The volume per atom and band gap of crystals of space group Fmm2 that contain germanium from calculation

Listed in the table are the volume per atom and band gap of 9 crystals of space group Fmm2 that contain germanium, computed with HSE06 using the unnamed code. The column with the mean atomic mass follows from the formula alone, not from the calculations.

| crystal | mean atomic mass (u) | volume per atom (Å³) | band gap (eV) |
|---|---|---|---|
| SiGe4Sn3C8 | 48 | 13.04 | 2.2 |
| BaCuGe3 | 84 | 21.26 | 0.0 |
| Ag2HgGeSe2S2 | 89 | 25.03 | 0.8 |
| CdAg2GeSe2S2 | 78 | 24.91 | 1.1 |
| SrCuGe3 | 74 | 20.15 | 0.0 |
| Ge2Se3S | 69 | 22.26 | 0.0 |
| MgAg2GeSe2S2 | 67 | 24.28 | 1.4 |
| Si3Ge4SnC8 | 37 | 11.67 | 2.4 |
| ZnAg2GeSe2S2 | 72 | 23.40 | 1.1 |

A higher mean atomic mass and a smaller band gap tend to go together in these crystals, even if not every crystal fits the pattern. Not every pair follows this pattern. Compare CdAg2GeSe2S2 and Ge2Se3S: CdAg2GeSe2S2 has the higher mean atomic mass, 78 u to 69 u, and still its band gap, 1.1 eV, is larger than the 0.0 eV of Ge2Se3S.